Crystals of three elements: calculated formation energy, density and volume per atom

For 11 crystals of three elements, the following table gives the formation energy, density and volume per atom. These values come from calculations with PET-MAD-S 1.6, carried out in UPET 0.3.1. The mean atomic mass requires no calculation of the crystal at all, since it follows from the formula.

| crystal | mean atomic mass (u) | formation energy (eV/atom) | density (g/cm³) | volume per atom (Å³) |
|---|---|---|---|---|
| CsCaF3 (cubic perovskite) | 46.0 | -3.769 | 4.15 | 18.43 |
| Cd2SeS (Pmc2_1) | 84.0 | -0.793 | 5.16 | 27.02 |
| AlInAs2 (Ima2) | 72.9 | -0.479 | 4.74 | 25.54 |
| Ga2CS (R3m) | 45.9 | -0.191 | 4.76 | 15.99 |
| AlMoC (P31m) | 45.0 | -0.014 | 6.25 | 11.96 |
| Au4PbP10 (R3m) | 87.0 | -0.159 | 7.02 | 20.57 |
| LiAgCl2 (Pmmn) | 46.4 | -1.353 | 3.97 | 19.40 |
| Ca2AuBi (Heusler) | 121.5 | -0.915 | 7.35 | 27.44 |
| GaInN2 (P4/mmm) | 53.1 | 0.050 | 7.96 | 11.09 |
| Ti3PtS8 (R-3m) | 49.6 | -1.203 | 4.18 | 19.68 |
| Pd8Si7Ge (Pm) | 70.0 | -0.491 | 7.80 | 14.92 |

Of all the crystals in the table, Ca2AuBi has the largest volume per atom, at 27.44 Å³, whereas GaInN2 has the smallest volume per atom, at 11.09 Å³. On the whole, the mean atomic mass and the volume per atom rise together: where the mean atomic mass is higher, the volume per atom is mostly larger too, with some exceptions.

GaInN2 and CsCaF3 run against this tendency. GaInN2 has the higher mean atomic mass (53.1 u against 46.0 u), while its volume per atom of 11.09 Å³ is smaller than the 18.43 Å³ of CsCaF3. Another case runs against the tendency too. The mean atomic mass of Pd8Si7Ge is higher than that of LiAgCl2, 70.0 u as against 46.4 u, but Pd8Si7Ge shows a smaller volume per atom, 14.92 Å³ as opposed to 19.40 Å³.